We compute the distance to the site's neighbours, maximum gap near the Fermi level, change in volume per atom and substitution energy of 14 point defects in crystals that contain gallium with r2SCAN, using VASP, and collect the results in the table.

| crystal | crystal structure | defect | mean distance to neighbours (Å) | max. gap near the Fermi level (eV) | change in volume (%) | substitution energy (eV) |
|---|---|---|---|---|---|---|
| GaCuSe2 | I-42d | Al-doped, cell of 32 atoms | 2.4070 | 0.652 | -0.12 | -0.7 |
| Al2GaInSb4 | Amm2 | Cd-doped, cell of 32 atoms | 2.8162 | 0.661 | 0.83 | 0.5 |
| GaAlAs2 | P3m1 | Mg-doped, cell of 36 atoms | 2.5645 | 1.168 | 0.82 | 0.8 |
| AlGaInAs3 | Pm | Zn-doped, cell of 24 atoms | 2.4661 | 0.861 | -0.32 | 1.2 |
| GaCd2AgTe4 | I-42m | Sn-doped, cell of 32 atoms | 2.9096 | 0.503 | 2.09 | 1.2 |
| GaIn3SbP3 | R3m | Sn-doped, cell of 32 atoms | 2.6640 | 0.230 | 2.06 | 1.2 |
| GaInAsP | R3m | Si-doped, cell of 32 atoms | 2.4032 | 0.544 | -0.41 | 1.5 |
| AlGaAg2Te4 | I-4 | Ge-doped, cell of 32 atoms | 2.7483 | 0.389 | 0.91 | 1.9 |
| Sc2Ga2InN5 | R3m | Sn-doped, cell of 40 atoms | 2.1998 | 2.041 | 1.48 | 2.1 |
| Ga5BP6 | P3m1 | C-doped, cell of 36 atoms | 1.9982 | 0.748 | -2.96 | 2.2 |
| Ga3AlN4 | P-43m | Mg-doped, cell of 32 atoms | 2.0380 | 2.687 | 1.34 | 3.2 |
| Al3Ga2In3N8 | P3m1 | Cd-doped, cell of 48 atoms | 2.2224 | 0.909 | 1.34 | 3.3 |
| Sc2GaInO6 | R3 | Pb-doped, cell of 40 atoms | 2.3121 | 1.724 | 3.29 | 3.6 |
| Al5GaN6 | P31m | C-doped, cell of 36 atoms | 1.9611 | 3.708 | 1.02 | 4.9 |

Crystals with a larger distance to the site's neighbours mostly have a lower substitution energy. One exception involves Sn-doped GaCd2AgTe4 and Al-doped GaCuSe2. The distance to the site's neighbours of Sn-doped GaCd2AgTe4 is larger (2.9096 Å against 2.4070 Å), but its substitution energy is higher (1.2 eV against -0.7 eV).

Defect energies refer to neutral defects, with atoms exchanged with the pure elements.